## Crystals of space group P4mm that contain aluminium and their shear modulus, bulk modulus and lattice parameter a

The table below lists the shear modulus, bulk modulus and lattice parameter a of 8 crystals of space group P4mm that contain aluminium, calculated with SevenNet-l3i5 in SevenNet.

| crystal | shear modulus (GPa) | bulk modulus (GPa) | a (Å) |
|---|---|---|---|
| Al3NiRhRu | 55.1 | 198 | 2.989 |
| Al4CoNi2Pt | 42.8 | 172 | 2.873 |
| Ti2Al5Ni2Rh5 | 38.6 | 191 | 3.012 |
| VAlSi2S2 | 37.2 | 89 | 3.431 |
| AlGaCoPd | 36.5 | 181 | 2.868 |
| ScHf3Al12 | 31.9 | 99 | 4.015 |
| Al3NiPtIr | 26.9 | 188 | 2.975 |
| Mn2AlInCd2Cu2 | 25.9 | 81 | 2.957 |

In this set of crystals, the shear modulus does not follow the lattice parameter a in any clear way.